# Films with (11-20) faces: band gap and surface energy

The table lists band gap and surface energy for 16 films with (11-20) faces. All values were calculated with r2SCAN in GPAW 26.7.0.

```
crystal            crystal structure    film  band gap (eV)  surface energy (J/m²)
HfB2(11-20)                   P6/mmm   4.7 Å           0.00                   3.58
TiNbC2(11-20)                   R-3m   7.7 Å           0.00                   3.52
AlB2(11-20)                   P6/mmm   9.0 Å           0.00                   2.14
AlP(11-20)                 NiAs type   8.9 Å           0.00                   1.04
SrAlSi(11-20)                  P-6m2   4.2 Å           0.00                   0.98
In3Pd2(11-20)                  P-3m1   6.8 Å           0.00                   0.92
MgCdS2(11-20)                   R-3m  11.4 Å           1.32                   0.85
MgCdSe2(11-20)                  R-3m   7.9 Å           1.01                   0.62
Zn2BeS3(11-20)                  P3m1   5.5 Å           2.89                   0.56
Rb2PtC2(11-20)                 P-3m1   8.2 Å           0.65                   0.40
GeTe(11-20)                      R3m  10.4 Å           0.78                   0.34
MgCdTe2(11-20)                   R3m  11.4 Å           2.26                   0.33
ZnHgTeSe(11-20)                 P3m1   6.5 Å           1.70                   0.22
RbBrO3(11-20)                    R3m   6.1 Å           4.96                   0.21
GeSn2Te2Se(11-20)               P3m1   4.3 Å           1.10                   0.18
Hg2TeS(11-20)                    R3m   6.6 Å           1.06                   0.17
```

A larger band gap mostly goes with a lower surface energy in this table. Compare Zn2BeS3(11-20) with Hg2TeS(11-20). Zn2BeS3(11-20) has the larger band gap (2.89 eV against 1.06 eV), but its surface energy is higher (0.56 J/m² against 0.17 J/m²). Crystals that contain tellurium number 5. On average their surface energy is 0.25 J/m². For the remaining crystals it is 1.35 J/m². HfB2(11-20) has the highest surface energy in the table, 3.58 J/m². Hg2TeS(11-20) has the lowest surface energy, 0.17 J/m².